# Data set of crystals that contain selenium with Young's modulus and elastic constant C11

This table lists 13 crystals that contain selenium with their Young's modulus and elastic constant C11. All values were calculated with PBE+D3 in CP2K 2026.2.

```
crystal     structure  Young's modulus (GPa)  C11 (GPa)
In2SeS          P-3m1                   39.3       66.8
AuSbSeS           R3m                   16.4       46.7
Ga2SeS          P-6m2                   57.2       99.5
Bi2Se3           R-3m                   52.8       84.1
Sn2TeSeS2        P3m1                   36.0       79.3
Al2TeSe2         R-3m                   56.3      116.1
ZnCdSe2          P3m1                   50.7       79.6
BiSbTe2Se         R3m                   42.3       77.8
LiIn2AgSe4        I-4                   36.1       51.5
CdSe        rock salt                   86.7      125.8
Mg3ZnSe4        Pm-3m                  112.6      129.4
GaAgSe2         I-42d                   44.7       75.3
Sn4SeS7          P3m1                   51.9      118.3
```

Across the table, a higher Young's modulus is mostly found in crystals whose elastic constant C11 is higher. Against this tendency, Sn2TeSeS2 has a higher elastic constant C11 than In2SeS (79.3 GPa against 66.8 GPa) but a lower Young's modulus (36.0 GPa against 39.3 GPa). Of all entries, Mg3ZnSe4 has the highest Young's modulus (112.6 GPa) and AuSbSeS the lowest (16.4 GPa).